A table of volume per atom and density for crystals of space group P4/mmm

Below are the volume per atom and density of 14 crystals of space group P4/mmm. They come from PBE calculations in the unnamed code. The mean atomic mass follows directly from the composition. It is not computed.

| crystal | mean atomic mass (u) | volume per atom (Å³) | density (g/cm³) |
|---|---|---|---|
| LiAl4O | 21.8 | 29.52 | 1.23 |
| Ti4BeP | 38.6 | 21.70 | 2.95 |
| ScB2P3 | 26.6 | 14.67 | 3.01 |
| Zn2BeO3 | 31.3 | 14.27 | 3.64 |
| ZnCdH4 | 30.3 | 10.87 | 4.63 |
| ZrGaH4 | 27.5 | 9.12 | 5.01 |
| ZrMoSe4 | 83.8 | 25.06 | 5.56 |
| NaBi | 116.0 | 28.96 | 6.65 |
| PdGe4 | 79.4 | 19.65 | 6.71 |
| Al6CoRu5 | 60.5 | 13.29 | 7.56 |
| TaSb | 151.4 | 24.29 | 10.35 |
| Ta2C3 | 79.6 | 10.39 | 12.72 |
| TiPt5 | 170.5 | 16.45 | 17.21 |
| NiPt5 | 172.3 | 14.85 | 19.27 |

The mean atomic mass does not follow the volume per atom in any clear way here. Volumes from PBE tend to be slightly too large, so densities come out slightly too low.